A table of films that contain tellurium and their electron affinity and band gap

We calculated the electron affinity and band gap of 8 films that contain tellurium. The method was RPBE, and the program was GPAW 26.7.0. The results fill the table below. A separate method, PBE, was used earlier to relax the crystal structures.

| crystal | crystal structure | film | electron affinity (eV) | band gap (eV) |
|---|---|---|---|---|
| MgCd2Te3(11-20) | P3m1 | 4.7 Å | 3.018 | 2.461 |
| Pb2TeSe(11-20) | R-3m | 4.5 Å | 3.133 | 1.413 |
| InCuTe2(11-20) | P3m1 | 4.4 Å | 3.637 | 1.171 |
| AlCuTe2(110) | I-42d | 10.8 Å | 3.968 | 0.988 |
| Ge3TeSeS(010) | Cm | 6.0 Å | 4.114 | 0.859 |
| Ge2Sn2Te3Se(010) | Cm | 6.5 Å | 3.814 | 0.755 |
| SnPbTe2(110) | P4/mmm | 19.4 Å | 3.493 | 0.681 |
| TeO3(100) | Pnma | 7.9 Å | 7.709 | 0.587 |

At the top for electron affinity stands TeO3(100), with 7.709 eV. At the bottom stands MgCd2Te3(11-20), with 3.018 eV. Crystals with a larger electron affinity mostly have a smaller band gap. The rule is not strict, though. Not every crystal fits. AlCuTe2(110) has a larger electron affinity than SnPbTe2(110), 3.968 eV against 3.493 eV. Yet its band gap is larger, 0.988 eV against 0.681 eV.